The table below lists the ionisation energy and electron affinity of 8 films that contain lead, which I calculated with PBEsol in Quantum ESPRESSO 7.5.

| crystal | crystal structure | film | ionisation energy (eV) | electron affinity (eV) |
|---|---|---|---|---|
| SiPbC2(11-20) | R3m | 6.8 Å | 3.829 | 3.74 |
| CdPbSe2(11-20) | R-3m | 6.2 Å | 4.652 | 4.41 |
| CdPbTeSe(11-20) | R3m | 6.4 Å | 4.946 | 3.36 |
| CaPbTe2(11-20) | – | 9 Å, Te at the surface | 4.714 | 3.32 |
| PbTe(110) | rock salt | 13.6 Å | 4.745 | 4.05 |
| MgPb3S4(10-10) | R-3m | 5.8 Å | 4.659 | 4.62 |
| Pb3Te2Se(10-10) | P-3m1 | 3.9 Å | 4.075 | 4.04 |
| PbO2(001) | rutile | 6.8 Å | 6.844 | 6.74 |

I find the largest electron affinity for PbO2(001), at 6.74 eV, and the smallest for CaPbTe2(11-20), at 3.32 eV. I can make out no clear relation between ionisation energy and electron affinity in this table. The 4 crystals that contain tellurium have a mean electron affinity of 3.69 eV, the others one of 4.88 eV.